# Table of Fermi velocity and density of states near the Fermi level for crystals of space group R-3m

The table below holds Fermi velocity and density of states near the Fermi level for 6 crystals of space group R-3m. All values were calculated with MS2 using VASP. Geometry from a prior relaxation with LDA.

| crystal | mean Fermi velocity (×10⁵ m/s) | DOS within 0.2 eV of the Fermi level (states/eV per atom) |
|---|---|---|
| ZnPd3 | 4.056 | 0.78 |
| Zn2TeSe | 6.677 | 0.28 |
| TaNbC2 | 7.835 | 0.32 |
| ZnCu3 | 10.445 | 0.27 |
| ZnAu3 | 10.511 | 0.28 |
| ZnAg3 | 12.093 | 0.25 |

ZnPd3 has the highest density of states near the Fermi level in the table, 0.78 states/eV per atom. ZnAg3 has the lowest, 0.25 states/eV per atom. In most rows a higher density of states near the Fermi level goes with a lower Fermi velocity. TaNbC2 vs Zn2TeSe: the density of states near the Fermi level of TaNbC2 is higher (0.32 states/eV per atom vs 0.28 states/eV per atom), its Fermi velocity higher (7.835 ×10⁵ m/s vs 6.677 ×10⁵ m/s). Contrary to the trend. Density of states near the Fermi level along the group: ZnCu3 0.27 states/eV per atom, ZnAg3 0.25 states/eV per atom, ZnAu3 0.28 states/eV per atom. Not monotonic.